### Exercise: comparing minimum direct gap and effective hole mass across sheets that contain sulfur

The values in the table are not measured but calculated: minimum direct gap and effective hole mass for 6 sheets that contain sulfur, obtained with r2SCAN+rVV10 in VASP 6.6.1. A relaxation with PBE+D3(BJ) preceded these calculations and provided the crystal structures.

```
crystal        form  minimum direct gap (eV)  hole mass (mₑ)
Ga2InSe2S  2 layers                     1.89             4.1
WMoSe3S    2 layers                     1.43             1.1
WS2        4 layers                     1.80             0.6
Sn2Se3S    2 layers                     1.11             0.4
ZrHfS4     2 layers                     1.35             0.3
Hf2SeS3    2 layers                     1.13             0.2
```

Looking down the effective hole mass column, the largest value belongs to Ga2InSe2S (4.1 mₑ) and the smallest to Hf2SeS3 (0.2 mₑ). On the whole, a larger minimum direct gap goes with a larger effective hole mass in this table. Check WS2 and WMoSe3S for yourself. WS2 has the larger minimum direct gap (1.80 eV, against 1.43 eV for WMoSe3S), yet its effective hole mass (0.6 mₑ) is smaller than that of WMoSe3S (1.1 mₑ).